We ran PBEsol calculations in the unnamed code for 9 point defects in crystals that contain carbon, and the table shows the resulting defect formation energy and maximum shift of a host atom.

```
crystal     crystal structure                                              defect  defect formation energy (eV)  max. shift of a host atom (Å)
SiC                       R3m           C vacancy (site 5 of 5), cell of 69 atoms                         4.232                          0.054
CrAlMoC                P6_3mc                 Al-on-Mo antisite, cell of 32 atoms                         0.845                          0.077
Zr5C3N2                  R-3m                         N vacancy, cell of 39 atoms                         3.292                          0.056
TiWSi3C5                 P3m1  C vacancy (next to 3 Si and 1 W), cell of 39 atoms                         1.330                          0.343
Zr2InC               P6_3/mmc                         C vacancy, cell of 31 atoms                         3.230                          0.074
Si6GeSn3C2                 P3          Si vacancy (site 2 of 2), cell of 35 atoms                         3.027                          0.431
Ta4Nb4CN3                P3m1                    C interstitial, cell of 49 atoms                        -0.646                          2.398
ZrHf4C5                  C2/m          C vacancy (next to 6 Hf), cell of 29 atoms                         1.307                          0.092
Zr2SiC                 Pmc2_1                    H interstitial, cell of 33 atoms                         0.049                          0.103
```

There is a general trend in the table for the maximum shift of a host atom to be smaller where the defect formation energy is higher. The trend does not hold for the Si vacancy in Si6GeSn3C2 and the Al-on-Mo antisite in CrAlMoC. The Si vacancy in Si6GeSn3C2 has a higher defect formation energy than the Al-on-Mo antisite in CrAlMoC (3.027 eV and 0.845 eV). Its maximum shift of a host atom of 0.431 Å is still larger than the 0.077 Å of the Al-on-Mo antisite in CrAlMoC. If you sort by maximum shift of a host atom, the C interstitial in Ta4Nb4CN3 comes out on top with 2.398 Å, while the C vacancy in SiC sits at the bottom with 0.054 Å. The defects are neutral, and their energies are for atoms exchanged with the pure elements.